Crystals with the half-Heusler structure that contain tin: Fermi velocity and density of states near the Fermi level

The following table gathers 7 crystals with the half-Heusler structure that contain tin, together with their Fermi velocity and density of states near the Fermi level as calculated at the PBE level in FLEUR. The structures entering these calculations come from an earlier relaxation with PBEsol. Keep in mind that the mean atomic mass needs no calculation at all: the formula alone determines it.

```
crystal  mean atomic mass (u)  mean Fermi velocity (×10⁵ m/s)  DOS within 0.2 eV of the Fermi level (states/eV per atom)
MnPtSn                  122.9                             5.2                                                      0.609
LuCdSn                  135.4                             6.2                                                      0.613
LiMgSn                   50.0                             8.4                                                      0.425
CuAgSn                   96.7                            11.7                                                      0.352
MgAuSn                  113.3                            10.1                                                      0.339
LuHgSn                  164.8                             6.1                                                      0.607
MgCuSn                   68.9                            10.0                                                      0.340
```

There is a general tendency in the table for the density of states near the Fermi level to decrease as the Fermi velocity increases. Contrary to this tendency, LuCdSn has a higher Fermi velocity than MnPtSn (6.2 ×10⁵ m/s against 5.2 ×10⁵ m/s), while its density of states near the Fermi level is higher (0.613 states/eV per atom against 0.609 states/eV per atom). The Fermi velocity ranges from 5.2 ×10⁵ m/s for MnPtSn up to 11.7 ×10⁵ m/s for CuAgSn.